### Computed Poisson's ratio, shear modulus and volume per atom for a set of crystals that contain yttrium

The data set covers 14 crystals that contain yttrium. For each of them the Poisson's ratio, shear modulus and volume per atom were calculated in the unnamed plane-wave code with r2SCAN, and the results are listed in the table.

\begin{tabular}{lrrrr}
\hline
crystal & structure & Poisson's ratio & shear modulus (GPa) & volume per atom (Å³) \\
\hline
YMg & P-6m2 & 0.377 & 9 & 28.7 \\
YN & P6\_3/mmc & 0.323 & 55 & 17.1 \\
Y2O3 & P-4m2 & 0.321 & 48 & 15.6 \\
YSc2InO6 & R3 & 0.315 & 73 & 12.6 \\
LuYTa2O8 & C2 & 0.299 & 78 & 12.0 \\
Y3ScPt4Bi4 & P-43m & 0.297 & 47 & 24.5 \\
YPtBi & half-Heusler & 0.295 & 46 & 25.1 \\
Y2O3 & Pnma & 0.294 & 75 & 12.8 \\
Y3Sc2InSb6 & P3m1 & 0.291 & 31 & 28.2 \\
Gd3YSc4O12 & Pm & 0.286 & 89 & 12.4 \\
GdYSc2O6 & Pmn2\_1 & 0.286 & 89 & 12.4 \\
Y2Se3 & Immm & 0.261 & 26 & 29.4 \\
YSb & rock salt & 0.238 & 40 & 29.9 \\
YB2C2 & P4/mbm & 0.212 & 131 & 10.2 \\
\hline
\end{tabular}

The shear moduli do not follow the Poisson's ratios in any clear way across this set.

The calculations say nothing about whether each of these crystals can be made, and a number of them exist only on paper.